Each row of the table is one of 18 crystals that contain copper, and the columns give the elastic constant C12, elastic constant C11 and volume per atom. All values come from calculations with EAM, run in LAMMPS.

```
crystal,C12 (GPa),C11 (GPa),volume per atom (Å³)
CoNi2Cu (P4mm),68,290.0,11.171
Co5NiCu2 (P4/mmm),71,276.7,11.272
CoCu2Pt2 (R3m),153,274.6,12.582
Co2NiCu3 (P4/mmm),60,265.4,11.397
Ni2Cu4Pt (R3m),106,235.5,11.873
CoCu2Pt (P4mm),92,223.7,12.137
ZrTiCu2 (P4mm),45,201.5,15.343
Co2Cu2Ag (R3m),103,196.9,12.861
NiCu6Pt (P4/mmm),128,189.6,11.634
Al2Cu2Ag (R3m),91,174.1,15.005
AlCuPt (half-Heusler),118,171.1,15.333
CoCu2Ag3 (P4mm),80,160.0,14.604
Ni3CuAg2 (P3m1),102,159.1,13.610
Cu6Au (R-3m),100,157.9,12.833
Al6CuAg (P4/mmm),70,151.9,16.128
Ta2Al5Cu (P4/mmm),167,151.6,16.092
FeCu2 (fluorite),114,105.3,14.795
TiTaCu2 (P-6m2),174,99.3,14.660
```

There is a tendency, with some exceptions, for the elastic constant C11 to be lower in crystals where the volume per atom is larger. Compare ZrTiCu2 with Cu6Au. Although ZrTiCu2 has the larger volume per atom (15.343 Å³, against 12.833 Å³ for Cu6Au), its elastic constant C11 of 201.5 GPa is higher than the 157.9 GPa of Cu6Au.